## Crystals that contain tungsten: Fermi velocity and density of states near the Fermi level

Below are Fermi velocity and density of states near the Fermi level for 16 crystals that contain tungsten. These are calculated values, obtained with PBE in PySCF 2.15.1. The mean atomic mass is not a calculated result. It follows from the formula.

| crystal | mean Fermi velocity (×10⁵ m/s) | mean atomic mass (u) | DOS within 0.2 eV of the Fermi level (states/eV per atom) |
|---|---|---|---|
| HfWN2 (P-6m2) | 2.60 | 97.59 | 0.16 |
| TiW (Cmmm) | 4.00 | 115.85 | 1.39 |
| WP (P6_3/mmc) | 4.06 | 107.41 | 0.97 |
| VWN2 (P-6m2) | 4.31 | 65.70 | 0.49 |
| TiW (CsCl type) | 4.44 | 115.85 | 1.67 |
| WC (zinc blende) | 4.45 | 97.93 | 0.52 |
| WGe2 (I4/mmm) | 4.67 | 109.70 | 0.30 |
| WMo3 (P4/mmm) | 4.72 | 117.92 | 0.51 |
| WSiGe (I4mm) | 4.75 | 94.85 | 0.19 |
| IrW (Pmma) | 5.40 | 188.03 | 0.62 |
| WP (WC type) | 6.61 | 107.41 | 0.40 |
| WMo (R-3m) | 6.62 | 139.90 | 0.79 |
| TaW (CsCl type) | 6.78 | 182.39 | 0.73 |
| NbW (Cmmm) | 7.42 | 138.37 | 0.63 |
| WMo (Cmmm) | 7.68 | 139.90 | 0.54 |
| NbW (CsCl type) | 7.79 | 138.37 | 0.62 |

For NbW (CsCl type) the Fermi velocity is 7.79 ×10⁵ m/s, the highest value here. For HfWN2 it is 2.60 ×10⁵ m/s, the lowest value. In most cases, the crystal with the higher mean atomic mass also has the higher Fermi velocity. The tendency does not hold for TiW (Cmmm) and WSiGe. Here TiW (Cmmm) has the higher mean atomic mass, 115.85 u against 94.85 u, but a lower Fermi velocity, 4.00 ×10⁵ m/s against 4.75 ×10⁵ m/s. The same happens for IrW and NbW (CsCl type). Of the two, IrW has the higher mean atomic mass (188.03 u vs. 138.37 u). Its Fermi velocity is still lower (5.40 ×10⁵ m/s vs. 7.79 ×10⁵ m/s).